On the electron affinity, ionisation energy and minimum direct gap of films that contain gallium

For 12 films that contain gallium, electron affinity, ionisation energy and minimum direct gap were calculated with rSCAN in GPAW and are tabulated below. All crystal structures had been relaxed with PBE before these calculations.

```
crystal,crystal structure,film,electron affinity (eV),ionisation energy (eV),minimum direct gap (eV)
GaIn2As2P(100),I-4m2,8.4 Å,4.09,5.272,1.18
GaAlSb2(11-20),R3m,11.0 Å,4.15,4.964,0.86
AlGa2As3(100),Imm2,4.1 Å,3.69,5.698,2.12
Ga2AsN(11-20),P3m1,7.3 Å,4.51,5.260,0.76
Ga2O3(100),C2/m,18.2 Å,4.92,7.488,2.58
Ga3AsP2(11-20),P3m1,7.9 Å,4.09,5.564,1.84
CsGaS2(001),C2/c,11.0 Å,2.51,5.530,3.02
GaP(10-10),wurtzite,13.4 Å,3.92,5.566,1.81
AlGaAsN(11-20),P3m1,7.2 Å,4.57,5.297,0.72
GaAs(110),zinc blende,16.3 Å,4.19,5.233,1.04
AlGa2P3(100),Cmc2_1,17.5 Å,3.87,5.767,1.98
AlGa2SbP2(11-20),P3m1,8.1 Å,4.13,5.342,1.50
```

A larger minimum direct gap mostly goes with a higher ionisation energy. An exception: CsGaS2(001) has the larger minimum direct gap (3.02 eV against 1.98 eV for AlGa2P3(100)) but a lower ionisation energy (5.530 eV against 5.767 eV).